Table: lattice parameters a for crystals of space group P4mm that contain oxygen

For a first look at crystals of space group P4mm that contain oxygen, the table shows the lattice parameters a of 7 of them, as calculated with r2SCAN+rVV10 in the unnamed code. The mean atomic mass is listed for reference. It was not computed. It is fixed by the formula.

```
crystal	mean atomic mass (u)	a (Å)
ZnCuO2	40	3.82
Sr2ZrTiO6	41	4.02
BaSrTi2O6	42	5.57
Ba2ZrTiO6	51	5.75
Sr2ZrHfO6	54	4.12
Ba2HfTiO6	60	5.73
ZnSn3O4	61	3.82
```

Split the table in two. The 3 crystals that contain barium have a mean lattice parameter a of 5.68 Å. The others have a mean of 3.94 Å. In this table, knowing the mean atomic mass of a crystal tells you little about its lattice parameter a. The two are not clearly linked.